The following table holds calculated formation energy and band gap for 11 crystals that contain lutetium. We run all calculations with r2SCAN in VASP.

| crystal | structure | formation energy (eV/atom) | band gap (eV) |
|---|---|---|---|
| Lu2Hf2O7 | Fd-3m | -3.8633 | 3.22 |
| La2LuYO6 | P3m1 | -3.7883 | 3.89 |
| LuYTaNbO8 | P2 | -3.5370 | 4.01 |
| LaLuY2O6 | I-42m | -3.5125 | 3.30 |
| LuTaO4 | Imm2 | -3.4209 | 2.67 |
| LuS2 | P4/nmm | -1.8136 | 0.00 |
| Lu3AsSe3 | R3m | -1.7018 | 0.97 |
| LuAl3C3 | P6_3/mmc | -0.5318 | 0.28 |
| LuNi2 | cubic Laves | -0.4667 | 0.00 |
| Lu2AlGaB8 | Amm2 | -0.4208 | 0.00 |
| LuCo5 | P6/mmm | -0.1254 | 0.00 |

Most crystals that have a larger band gap show a lower formation energy. Compare LuYTaNbO8 with Lu2Hf2O7: LuYTaNbO8 has the larger band gap, 4.01 eV against 3.22 eV, while its formation energy of -3.5370 eV/atom is higher than the -3.8633 eV/atom of Lu2Hf2O7. We see the same break for LuAl3C3 compared with LuS2. The band gap of LuAl3C3 is larger, at 0.28 eV against 0.00 eV for LuS2, while its formation energy is higher, at -0.5318 eV/atom against -1.8136 eV/atom.